We calculated the minimum direct gaps of 11 crystals of space group P6_3/mmc with PBE in FLEUR MaX-R8.1. The results are collected in the table. The geometries were taken from an earlier relaxation with PBEsol. Mean atomic masses are obtained from the chemical formula, not from the calculations.

| crystal | mean atomic mass (u) | minimum direct gap (eV) |
|---|---|---|
| NaLiS2 | 23.51 | 0.945 |
| AlAgO2 | 41.71 | 2.694 |
| Na3As | 35.97 | 0.167 |
| Li3Sb | 35.65 | 1.894 |
| Na3Sb | 47.68 | 0.474 |
| Sc2SO2 | 30.79 | 2.781 |
| RbBr | 82.69 | 4.114 |
| BaH2 | 46.45 | 2.784 |
| RbCl | 60.46 | 4.629 |
| K3Sb | 59.76 | 0.496 |
| MgI2 | 92.70 | 1.654 |

A plot of the mean atomic mass against the minimum direct gap would show no clear trend for this set. Along Li3Sb 1.894 eV, Na3Sb 0.474 eV, K3Sb 0.496 eV, where a single element moves down its group, the minimum direct gap goes up at some steps and down at others.